Computed volume per atom and density of crystals that contain nitrogen

For 14 crystals that contain nitrogen, we calculated the volume per atom and density with PBE, using VASP. The results are collected in the table. Unlike the other columns, the mean atomic mass comes straight from the formula and not from the calculations.

| crystal | structure | mean atomic mass (u) | volume per atom (Å³) | density (g/cm³) |
|---|---|---|---|---|
| Rb3N | P-6m2 | 67.6 | 51.8 | 2.17 |
| Zr2BiN2 | P-6m2 | 83.9 | 20.7 | 6.72 |
| Mg3ZrN | P4/nmm | 35.6 | 18.3 | 3.23 |
| LuSc2N3 | P4/mmm | 51.2 | 17.8 | 4.78 |
| BBi4N3 | Pm-3m | 111.1 | 17.2 | 10.72 |
| Ta4N | Im-3m | 147.6 | 16.6 | 14.76 |
| LaYN2 | P4/nmm | 64.0 | 16.6 | 6.41 |
| ZnSnN2 | R-3m | 53.0 | 11.6 | 7.61 |
| Al5C3N | P6_3mc | 20.5 | 11.5 | 2.97 |
| B3As2N | Imm2 | 32.7 | 11.0 | 4.95 |
| Al3In2N5 | R-3m | 38.1 | 10.3 | 6.17 |
| Al3InN4 | Pm-3m | 31.5 | 9.8 | 5.31 |
| Si3N4 | I-43d | 20.0 | 9.8 | 3.41 |
| SiB4N | P-6m2 | 14.2 | 8.9 | 2.65 |

With 14.76 g/cm³, the density of Ta4N is the highest in this table. The density of Rb3N, 2.17 g/cm³, is the lowest. As a tendency, a crystal with a higher density also has a higher mean atomic mass.

Al3InN4 and Rb3N go against this tendency. The density is 5.31 g/cm³ for Al3InN4 and 2.17 g/cm³ for Rb3N, so it is higher for Al3InN4, but the mean atomic mass of Al3InN4 is lower: 31.5 u compared with 67.6 u. Although the atoms of Rb3N are heavier than those of Al3InN4, they occupy more space (51.8 Å³ per atom against 9.8 Å³). Since density is mean atomic mass over volume per atom, this explains why Rb3N has the lower density.